VASP 6.6.1 calculations with r2SCAN+rVV10 give the density and volume per atom of the 12 crystals that contain tin listed here. The column of mean atomic mass follows directly from each formula.

```json
[
  {"crystal": "Hf3SnO8 (Pm-3m)", "density (g/cm³)": 10.2, "mean atomic mass (u)": 65.18, "volume per atom (Å³)": 10.66},
  {"crystal": "Ba2TiSnO6 (Fm-3m)", "density (g/cm³)": 6.7, "mean atomic mass (u)": 53.72, "volume per atom (Å³)": 13.31},
  {"crystal": "CdSnO2 (P-6m2)", "density (g/cm³)": 6.5, "mean atomic mass (u)": 65.78, "volume per atom (Å³)": 16.89},
  {"crystal": "Si3Ge3SnC (Cm)", "density (g/cm³)": 4.6, "mean atomic mass (u)": 54.11, "volume per atom (Å³)": 19.63},
  {"crystal": "SnS2 (Fd-3m)", "density (g/cm³)": 4.4, "mean atomic mass (u)": 60.94, "volume per atom (Å³)": 23.10},
  {"crystal": "SnHCl2 (P2_1/c)", "density (g/cm³)": 3.2, "mean atomic mass (u)": 47.65, "volume per atom (Å³)": 24.39},
  {"crystal": "ZrSnSe4 (C2/m)", "density (g/cm³)": 5.5, "mean atomic mass (u)": 87.64, "volume per atom (Å³)": 26.22},
  {"crystal": "SiSn (Cm)", "density (g/cm³)": 4.6, "mean atomic mass (u)": 73.40, "volume per atom (Å³)": 26.63},
  {"crystal": "Sn8Se7S (P1)", "density (g/cm³)": 5.9, "mean atomic mass (u)": 95.91, "volume per atom (Å³)": 26.92},
  {"crystal": "CdSnS2 (P-6m2)", "density (g/cm³)": 4.0, "mean atomic mass (u)": 73.81, "volume per atom (Å³)": 30.90},
  {"crystal": "Sn2Te (Cmcm)", "density (g/cm³)": 5.6, "mean atomic mass (u)": 121.67, "volume per atom (Å³)": 36.24},
  {"crystal": "CdSnTe2 (P-6m2)", "density (g/cm³)": 5.0, "mean atomic mass (u)": 121.58, "volume per atom (Å³)": 40.47}
]
```

Where the mean atomic mass is higher, the volume per atom is usually larger too. The trend does not hold for Hf3SnO8 and SnHCl2: with a higher mean atomic mass (65.18 u against 47.65 u), Hf3SnO8 has a smaller volume per atom (10.66 Å³ against 24.39 Å³). CdSnO2 and SnS2 also deviate, since CdSnO2 has the higher mean atomic mass (65.78 u vs. 60.94 u) but the smaller volume per atom (16.89 Å³ vs. 23.10 Å³). CdSnTe2 has the largest volume per atom (40.47 Å³), Hf3SnO8 the smallest (10.66 Å³). Crystals that contain oxygen (3 in total) average 13.62 Å³ in volume per atom, the others 28.28 Å³.